Below are longitudinal speed of sound, maximum zone-centre phonon frequency without LO shift and transverse speed of sound for 10 crystals of space group C2/m that contain oxygen. The values come from PBEsol calculations run in the unnamed code.

<table>
<tr><th>crystal</th><th>longitudinal speed of sound (km/s)</th><th>max. phonon at Γ, no LO shift (cm⁻¹)</th><th>transverse speed of sound (km/s)</th></tr>
<tr><td>Ba3MoO6</td><td>4.570</td><td>746.76</td><td>1.89</td></tr>
<tr><td>AlGa2Cu3O6</td><td>6.668</td><td>720.52</td><td>3.41</td></tr>
<tr><td>ThHf2O6</td><td>5.062</td><td>719.03</td><td>2.64</td></tr>
<tr><td>AlGa2Au3O6</td><td>5.122</td><td>672.55</td><td>2.52</td></tr>
<tr><td>AlGa2Ag3O6</td><td>5.770</td><td>665.82</td><td>2.78</td></tr>
<tr><td>Cs2CuAgO2</td><td>2.498</td><td>605.10</td><td>1.11</td></tr>
<tr><td>Na2GaCoO4</td><td>7.056</td><td>566.08</td><td>4.13</td></tr>
<tr><td>Ce3SnO8</td><td>6.091</td><td>553.44</td><td>2.90</td></tr>
<tr><td>Bi4AsIO4</td><td>3.473</td><td>458.43</td><td>2.00</td></tr>
<tr><td>Ba6NO3F2</td><td>4.170</td><td>330.41</td><td>2.27</td></tr>
</table>

746.76 cm⁻¹ for Ba3MoO6 is the highest maximum zone-centre phonon frequency without LO shift listed. The lowest is 330.41 cm⁻¹, for Ba6NO3F2. In this table, maximum zone-centre phonon frequency without LO shift and longitudinal speed of sound show no clear relation.